Here we look at 12 point defects in crystals that contain nitrogen. The table shows their change in volume per atom and distance to the site's neighbours. We calculated these values with r2SCAN, using VASP.

| crystal | crystal structure | defect | change in volume (%) | mean distance to neighbours (Å) |
|---|---|---|---|---|
| ZrHf3N4 | Pm-3m | C-doped, cell of 32 atoms | 0.520 | 2.25 |
| Hf5TiN6 | P4/mmm | 10% Zr | 0.414 | 2.27 |
| ZrMoN2 | P-6m2 | 11.1% Hf | -0.252 | 2.30 |
| Al2PN | Cm | C-doped, cell of 36 atoms | -2.544 | 2.04 |
| InN | zinc blende | Ti-doped, cell of 32 atoms | -1.089 | 1.96 |
| Al5InN6 | Cm | Sn-doped, cell of 36 atoms | 2.935 | 2.13 |
| YBe2BrN2 | P-6m2 | Te-doped, cell of 24 atoms | 0.420 | 2.40 |
| YSc3Al2N6 | Pmm2 | 16.7% O | -0.612 | 2.25 |
| TaWN2 | Pmm2 | 25% Sb | 4.958 | 2.40 |
| AlGa5N6 | P31m | 5.56% C | 0.762 | 1.96 |
| TiN | rock salt | 12.5% Sc | 2.143 | 2.17 |
| Al3BN4 | P-42m | Si-doped, +2.4% biaxial strain in the (001) plane, cell of 32 atoms | 1.263 | 1.74 |

Take the 5 crystals that contain aluminium. Their distance to the site's neighbours averages 2.02 Å. The other crystals average 2.25 Å. We looked for a connection between the distance to the site's neighbours and the change in volume per atom. In this table, none is clearly visible.